# Table of density, lattice parameter a, minimum optical phonon frequency and maximum zone-centre phonon frequency without LO shift for crystals of the NiAs type that contain selenium

This table summarises the density, lattice parameter a, minimum optical phonon frequency and maximum zone-centre phonon frequency without LO shift of 8 crystals of the NiAs type that contain selenium. Each value comes from a PET-OMat-S calculation run in UPET.

```
crystal,density (g/cm³),a (Å),min. optical phonon at Γ (cm⁻¹),"max. phonon at Γ, no LO shift (cm⁻¹)"
PbSe,7.79,4.316,-40,144.45
SnSe,5.79,4.207,-61,145.39
CdSe,6.60,4.077,53,156.98
MnSe,5.81,3.848,127,184.86
ZrSe,7.08,3.489,143,209.04
NiSe,7.43,3.699,101,221.49
CoSe,7.76,3.621,84,223.63
TiSe,6.11,3.437,165,259.33
```

The lattice parameter a ranges from 3.437 Å for TiSe to 4.316 Å for PbSe. The maximum zone-centre phonon frequency without LO shift and the lattice parameter a broadly move in opposite directions: crystals with a higher maximum zone-centre phonon frequency without LO shift mostly show a smaller lattice parameter a. NiSe and ZrSe go against this tendency. NiSe has the higher maximum zone-centre phonon frequency without LO shift (221.49 cm⁻¹ against 209.04 cm⁻¹), yet its lattice parameter a is larger (3.699 Å against 3.489 Å). Phonon frequencies are tabulated with imaginary frequencies shown as negative values. A structure with at least one of these is not stable in this form.